# Density and volume per atom for a set of crystals that contain tellurium

For 7 crystals that contain tellurium, density and volume per atom were computed at the revPBE+D4 level using VASP and are summarized in the table. The mean atomic mass is not a calculated quantity. It follows directly from the chemical formula.

```
crystal             mean atomic mass (u)  density (g/cm³)  volume per atom (Å³)
HgTe (rock salt)                   164.1             10.0                 27.36
BiTe (R-3m)                        168.3              8.8                 31.61
PbTe (CsCl type)                   167.4              8.6                 32.44
PbTe (rock salt)                   167.4              8.2                 33.88
HgTe (zinc blende)                 164.1              7.8                 35.02
Ge2Sb2Te5 (P-3m1)                  114.1              6.6                 28.59
TiTe2 (CdI2 type)                  101.0              6.6                 25.44
```

A higher density is mostly accompanied by a higher mean atomic mass. HgTe (rock salt) deviates from this trend: its density (10.0 g/cm³) exceeds that of PbTe (CsCl type) (8.6 g/cm³), yet its mean atomic mass (164.1 u) is lower than that of PbTe (CsCl type) (167.4 u). Despite heavier atoms, PbTe (CsCl type) falls below HgTe (rock salt) in density. This follows from the larger volume per atom, 32.44 Å³ against 27.36 Å³, as density is the ratio of mean atomic mass to volume per atom.